## A table of Young's modulus and volume per atom for crystals that contain cobalt

Consider the 16 crystals that contain cobalt in the table below, whose Young's modulus and volume per atom have been obtained from EAM calculations run in LAMMPS 22 Jul 2025.

| crystal | Young's modulus (GPa) | volume per atom (Å³) |
|---|---|---|
| Co10NiAg (P3m1) | 156.60 | 11.682 |
| Al2Co5Pt (R-3m) | 146.60 | 12.278 |
| Ta3CoW2Mo3 (R3) | 245.95 | 16.070 |
| FeCoNi4Pt6 (I4/mmm) | 158.08 | 12.686 |
| Fe3Co4Pt (P4/mmm) | 205.74 | 11.383 |
| FeCo2Pd (C2/m) | 140.07 | 12.148 |
| Fe2CoPt (P-6m2) | 109.62 | 11.856 |
| TaCoCu (Imma) | 176.09 | 13.163 |
| Fe6Co6NiPt (P4mm) | 181.28 | 11.454 |
| Fe2Co2NiPd3 (P2/m) | 145.50 | 12.792 |
| Co3Cu5 (P-6m2) | 51.73 | 12.788 |
| Fe2CoNi2Pt3 (R3m) | 143.83 | 12.544 |
| FeCo2Ni3 (C2/m) | 178.48 | 11.082 |
| CoNiPd2 (P2/m) | 152.17 | 13.203 |
| Co7Cu (P4/mmm) | 162.48 | 11.242 |
| Fe2CoPt5 (P4/mmm) | 193.82 | 13.403 |

Of all the crystals in the table, Ta3CoW2Mo3 has the highest Young's modulus, 245.95 GPa, and Co3Cu5 the lowest, 51.73 GPa. Sorting the crystals by Young's modulus leaves the volume per atom scattered, so within this table the two are not clearly related.